# Table of formation energy, maximum zone-centre phonon frequency without LO shift, band gap and volume per atom: crystals of space group I-4m2 that contain tin

For 14 crystals of space group I-4m2 that contain tin I calculated the formation energy, maximum zone-centre phonon frequency without LO shift, band gap and volume per atom with PBEsol, using VASP. The results are in the table.

```
crystal    formation energy (eV/atom)  max. phonon at Γ, no LO shift (cm⁻¹)  band gap (eV)  volume per atom (Å³)
CuAg2Sn                        0.0335                                166.73           0.00                  16.8
Si3Ge5Sn2                      0.0669                                378.80           0.00                  23.9
Ge5Sn                          0.0333                                264.21           0.00                  24.7
Si2Ge3Sn                       0.0572                                380.88           0.15                  23.4
Si4Ge5Sn                       0.0451                                393.95           0.15                  22.5
Si9Sn                          0.0598                                491.27           0.16                  21.3
Si2Sn                          0.1378                                434.30           0.17                  24.4
Si3GeSn2                       0.1313                                366.78           0.20                  25.0
Si4SnC5                        0.0076                                874.36           1.02                  11.4
Si2GeSnO8                     -2.0583                               1046.39           1.63                  10.0
SnSiO4                        -2.0815                                847.02           1.98                  11.2
TiSiSn2O8                     -2.1968                                917.54           2.14                  11.4
TiSnO4                        -2.3939                                760.86           2.37                  12.7
TiSi2SnO8                     -2.5601                               1027.34           2.79                  10.2
```

The maximum zone-centre phonon frequency without LO shift ranges from 166.73 cm⁻¹ for CuAg2Sn to 1046.39 cm⁻¹ for Si2GeSnO8. Sorting by band gap roughly sorts by maximum zone-centre phonon frequency without LO shift too, since larger band gaps tend to come with higher maximum zone-centre phonon frequencies without LO shift.

I note Si3GeSn2 against Si4Ge5Sn as an exception: the band gap is 0.20 eV vs. 0.15 eV, so the band gap of Si3GeSn2 is larger, while its maximum zone-centre phonon frequency without LO shift, 366.78 cm⁻¹, is lower than the 393.95 cm⁻¹ I get for Si4Ge5Sn. TiSnO4 and Si2GeSnO8 also go against the trend: TiSnO4 has the larger band gap (2.37 eV against 1.63 eV), yet its maximum zone-centre phonon frequency without LO shift is lower, 760.86 cm⁻¹ against 1046.39 cm⁻¹ for Si2GeSnO8. Among the entries, 5 crystals contain oxygen. Their mean maximum zone-centre phonon frequency without LO shift is 919.83 cm⁻¹, while the others average 416.81 cm⁻¹.